## Outward shift of the neighbours, defect formation energy and maximum shift of a host atom for a set of point defects in crystals that contain oxygen

For this exercise we took 13 point defects in crystals that contain oxygen and calculated their outward shift of the neighbours, defect formation energy and maximum shift of a host atom with SevenNet-l3i5, using SevenNet. The results are in the table.

| crystal | crystal structure | defect | mean outward shift of neighbours (Å) | defect formation energy (eV) | max. shift of a host atom (Å) |
|---|---|---|---|---|---|
| GaInO3 | P6_3/mmc | In-on-Ga antisite, cell of 30 atoms | 0.1 | 1.1 | 0.15 |
| Sr2PbO4 | Pbam | O vacancy (next to 1 Pb), cell of 27 atoms | -0.1 | 3.1 | 0.18 |
| BaSb2O6 | P-31m | O vacancy, cell of 26 atoms | 0.0 | 4.0 | 0.13 |
| Mg5ZnO6 | Cmmm | O vacancy (site 3 of 4), cell of 23 atoms | 0.0 | 5.5 | 0.28 |
| Hf3TiO8 | I-42m | O vacancy (4-fold site), cell of 23 atoms | -0.1 | 5.7 | 0.27 |
| ZrHfO4 | P2_1/m | O vacancy (site 1 of 4), cell of 23 atoms | -0.1 | 5.7 | 0.16 |
| ZrTi3O8 | Pm | O vacancy (site 8 of 8), cell of 23 atoms | 0.0 | 5.8 | 0.24 |
| SiO2 | C2 | O vacancy (site 5 of 5), cell of 35 atoms | -0.2 | 6.0 | 0.24 |
| GeBi2O5 | Cmc2_1 | Bi vacancy, cell of 31 atoms | 0.4 | 6.5 | 0.77 |
| CaCd3O4 | P4/mmm | Ca vacancy, cell of 31 atoms | 0.1 | 7.2 | 0.20 |
| LaYAl2O6 | R32 | O vacancy (6-fold site), cell of 39 atoms | -0.1 | 7.2 | 0.25 |
| AlGa3O6 | Cm | Ga vacancy (site 1 of 3), cell of 29 atoms | 0.2 | 9.1 | 0.42 |
| TaNbO5 | Immm | Ta vacancy, cell of 41 atoms | 0.2 | 16.6 | 0.63 |

Of all the crystals, the Bi vacancy in GeBi2O5 had the largest maximum shift of a host atom (0.77 Å), while the O vacancy in BaSb2O6 had the smallest (0.13 Å). When we sorted the crystals by defect formation energy, the maximum shift of a host atom mostly rose along with it: where the defect formation energy was higher, the maximum shift of a host atom was usually larger too. Not all crystals followed this. Compared with the O vacancy in Mg5ZnO6, the Ca vacancy in CaCd3O4 had a higher defect formation energy, 7.2 eV against 5.5 eV, and still a smaller maximum shift of a host atom, 0.20 Å against 0.28 Å. Each defect was neutral, and each defect energy was taken relative to the pure elements with which atoms were exchanged.